## Change in volume per atom, maximum atomic spin moment and distance to the site's neighbours across a set of point defects in crystals that contain oxygen

The table covers 8 point defects in crystals that contain oxygen. For each one it lists the change in volume per atom, maximum atomic spin moment and distance to the site's neighbours, as calculated in the unnamed code with r2SCAN+D4.

| crystal | crystal structure | defect | change in volume (%) | max. spin moment of an atom (μB) | mean distance to neighbours (Å) |
|---|---|---|---|---|---|
| BaCu2O2 | I4_1/amd | Cd-doped, cell of 30 atoms | 2.0 | 0.120 | 2.259 |
| Li2O | antifluorite | Hg-doped, cell of 48 atoms | 6.6 | 0.146 | 2.351 |
| Mg2ZnO3 | P-3m1 | Na-doped, cell of 24 atoms | 1.5 | 0.168 | 2.220 |
| Si2CO6 | C2 | N-doped, cell of 54 atoms | 1.3 | 0.257 | 1.545 |
| BaCu3O4 | Cmmm | 8.33% Li | -0.4 | 0.538 | 1.988 |
| AuO | P2_1/c | N-doped, cell of 32 atoms | 0.4 | 0.615 | 1.963 |
| MgZnH4O4 | C2/m | Cu-doped, cell of 40 atoms | -0.3 | 0.713 | 2.106 |
| In2O3 | R-3c | 6.25% Au | 0.3 | 0.890 | 2.219 |

As a rule, the crystals with a larger change in volume per atom have a smaller maximum atomic spin moment, though the rule is not strict. A counterexample is In2O3 with 6.25% Au, which has a larger change in volume per atom than BaCu3O4 with 8.33% Li (0.3 % against -0.4 %) and still a maximum atomic spin moment that is larger (0.890 μB against 0.538 μB). If we sort the table by change in volume per atom, Hg-doped Li2O comes out on top with 6.6 % and BaCu3O4 with 8.33% Li at the bottom with -0.4 %.